# Crystals of four elements: calculated volume per atom, minimum direct gap and density

This memo reports the volume per atom, minimum direct gap and density of 9 crystals of four elements. All values were calculated with AM05 using Quantum ESPRESSO.

```
crystal,structure,volume per atom (Å³),minimum direct gap (eV),density (g/cm³)
SrZrAl2O6,P4/mmm,10.1,2.32,5.43
Li2TaNbO6,R-3,10.7,2.98,5.98
La2MgSiO6,P4/mmm,11.0,3.11,6.43
AlGaIn2O6,P-6m2,11.3,2.13,6.22
Li2NbBiO6,R-3,11.3,1.70,6.04
ZnCdSn2O6,R3,12.3,1.28,6.92
ScZnInO4,R3m,12.6,1.86,5.44
Ga4SbAsP2,P-42m,22.8,0.29,4.89
Mg3HgSeS3,P3m1,24.4,1.19,3.82
```

- The data indicate that volume per atom and minimum direct gap tend to move in opposite directions. A larger volume per atom is mostly accompanied by a smaller minimum direct gap.
- This does not hold for La2MgSiO6 and SrZrAl2O6. The volume per atom is 11.0 Å³ for La2MgSiO6 and 10.1 Å³ for SrZrAl2O6, whereas the minimum direct gap is 3.11 eV for La2MgSiO6 and 2.32 eV for SrZrAl2O6, so that the minimum direct gap of La2MgSiO6 is larger.
- The largest volume per atom in the table belongs to Mg3HgSeS3 (24.4 Å³). The smallest belongs to SrZrAl2O6 (10.1 Å³).